### The band gaps of crystals that contain magnesium from calculation

We calculated the band gaps of 12 crystals that contain magnesium with r2SCAN, using VASP 6.6.1, and collected the results in the table below. Structural relaxation had been performed beforehand with PBEsol. The mean atomic mass in the table was obtained directly from the formula and not from the calculations.

| crystal | structure | band gap (eV) | mean atomic mass (u) |
|---|---|---|---|
| Mg2SeS | R3m | 3.402 | 39.9 |
| Mg2ZnO3 | I4/mmm | 3.101 | 27.0 |
| MgHgSe2 | P3m1 | 0.679 | 95.7 |
| MgMoN2 | P6_3/mmc | 0.832 | 37.1 |
| Mg2Au3 | P-3m1 | 0.000 | 127.9 |
| LaLuMgGe2 | Cmmm | 0.000 | 96.7 |
| MgMoO4 | Cmcm | 4.282 | 30.7 |
| MgF2 | Pa-3 | 7.967 | 20.8 |
| MgHgTe2 | P3m1 | 0.640 | 120.0 |
| MgTiO3 | R-3c | 2.871 | 24.0 |
| MgMn6Sn6 | P6/mmm | 0.000 | 82.0 |
| La2MgNi2 | P4/mbm | 0.000 | 83.9 |

Crystals with a higher mean atomic mass mostly showed a smaller band gap. The tendency did not hold for MgHgTe2 compared with MgMn6Sn6: with a higher mean atomic mass (120.0 u against 82.0 u), MgHgTe2 had a larger band gap, 0.640 eV against 0.000 eV.